The table below collects the calculated Fermi velocities of 12 crystals that contain zinc, obtained with LDA in CP2K. Structural relaxation preceded these calculations and was done with PBEsol. Unlike the other columns, the mean atomic mass comes from the formula, not from the calculations.

```json
[
  {"crystal": "ZnFeNiPb", "structure": "P4mm", "mean atomic mass (u)": 96.78, "mean Fermi velocity (×10⁵ m/s)": 2.43},
  {"crystal": "ZnCrTe2", "structure": "R-3m", "mean atomic mass (u)": 93.14, "mean Fermi velocity (×10⁵ m/s)": 4.43},
  {"crystal": "ZnNiSn2", "structure": "P-3m1", "mean atomic mass (u)": 90.37, "mean Fermi velocity (×10⁵ m/s)": 8.83},
  {"crystal": "ZnNiSb", "structure": "half-Heusler", "mean atomic mass (u)": 81.94, "mean Fermi velocity (×10⁵ m/s)": 8.40},
  {"crystal": "LaMnZn2", "structure": "P4/mmm", "mean atomic mass (u)": 81.15, "mean Fermi velocity (×10⁵ m/s)": 3.81},
  {"crystal": "MnZnSe2", "structure": "P-3m1", "mean atomic mass (u)": 69.56, "mean Fermi velocity (×10⁵ m/s)": 3.14},
  {"crystal": "ZnNiCu2", "structure": "P4/mmm", "mean atomic mass (u)": 62.79, "mean Fermi velocity (×10⁵ m/s)": 6.68},
  {"crystal": "ZnCo", "structure": "WC type", "mean atomic mass (u)": 62.16, "mean Fermi velocity (×10⁵ m/s)": 2.69},
  {"crystal": "ZnNi2Cu", "structure": "Heusler", "mean atomic mass (u)": 61.58, "mean Fermi velocity (×10⁵ m/s)": 6.05},
  {"crystal": "MnZn", "structure": "CsCl type", "mean atomic mass (u)": 60.16, "mean Fermi velocity (×10⁵ m/s)": 3.26},
  {"crystal": "Mn2ZnAl", "structure": "P4/mmm", "mean atomic mass (u)": 50.56, "mean Fermi velocity (×10⁵ m/s)": 3.64},
  {"crystal": "ZnAl2", "structure": "Immm", "mean atomic mass (u)": 39.78, "mean Fermi velocity (×10⁵ m/s)": 13.37}
]
```

Across the table, the Fermi velocity is highest for ZnAl2 (13.37 ×10⁵ m/s) and lowest for ZnFeNiPb (2.43 ×10⁵ m/s). Across these crystals, the mean atomic mass does not follow the Fermi velocity in any evident way. Among the 4 crystals that contain manganese, the mean Fermi velocity is 3.46 ×10⁵ m/s, compared with 6.61 ×10⁵ m/s for the remaining ones.